The table lists the volume per atom and maximum atomic spin moment of 14 crystals of space group P-3m1, calculated with PBE+D3(BJ) in GPAW.

\begin{tabular}{lrr}
\hline
crystal & volume per atom (Å³) & max. spin moment of an atom (μB) \\
\hline
VPt3Se8 & 20.0 & 1.58 \\
VPtSe4 & 20.0 & 1.36 \\
Hf3V2Te10 & 26.4 & 1.34 \\
Zr2VSnSe8 & 23.2 & 1.31 \\
Hf2VSnSe8 & 23.3 & 1.31 \\
Ga2NiS4 & 19.4 & 1.28 \\
Hf3V2Se10 & 22.1 & 1.23 \\
Hf3VSe4S4 & 21.7 & 1.19 \\
Ti2VSnSe8 & 21.5 & 1.19 \\
ZrVSe2S2 & 20.0 & 1.16 \\
VSn3S8 & 20.9 & 1.02 \\
VSeS & 18.0 & 0.77 \\
VMoS4 & 16.9 & 0.70 \\
ReMoTe4 & 24.0 & 0.51 \\
\hline
\end{tabular}

VPt3Se8 has the largest maximum atomic spin moment, at 1.58 μB. ReMoTe4 has the smallest, at 0.51 μB. We see no clear link between the volume per atom and the maximum atomic spin moment among these crystals. The mean maximum atomic spin moment is 1.23 μB for the 9 crystals that contain selenium and 0.97 μB for all others.

A calculated structure is not proof that a crystal can be made. Several of the crystals here are known only from calculations.